For 8 crystals of space group C2/c, the density and mean nearest-neighbour distance were computed with GFN1-xTB. The program used was tblite. The table summarises the results. Only the mean atomic mass is not a calculated quantity here, as it follows from the formula.

```
crystal  mean atomic mass (u)  density (g/cm³)  mean nearest-neighbour distance (Å)
Ru2O3                    50.0              7.5                                2.018
SiC                      20.0              2.9                                1.817
SiSn                     73.4              4.6                                2.483
Si5C3                    22.1              2.7                                1.886
Si5Sn3                   62.1              4.0                                2.452
Si2Ge                    42.9              3.1                                2.433
Si5Ge3                   44.8              3.3                                2.441
CaGa4O7                  35.9              4.5                                1.869
```

The table suggests a connection between mean atomic mass and density. Crystals with a higher mean atomic mass usually show a higher density as well. Not every crystal fits this picture. For Si5Ge3 the mean atomic mass is 44.8 u, which is higher than the 35.9 u of CaGa4O7, but for CaGa4O7 the density is 4.5 g/cm³, and that of Si5Ge3, 3.3 g/cm³, is lower. At first sight one might expect Si5Ge3, with its heavier atoms, to be the denser crystal. It is not, because each atom occupies more space: 22.865 Å³ for Si5Ge3 against 13.261 Å³ for CaGa4O7. Since density is mean atomic mass over volume per atom, this difference in volume decides the comparison. The density ranges from 2.7 g/cm³ for Si5C3 to 7.5 g/cm³ for Ru2O3.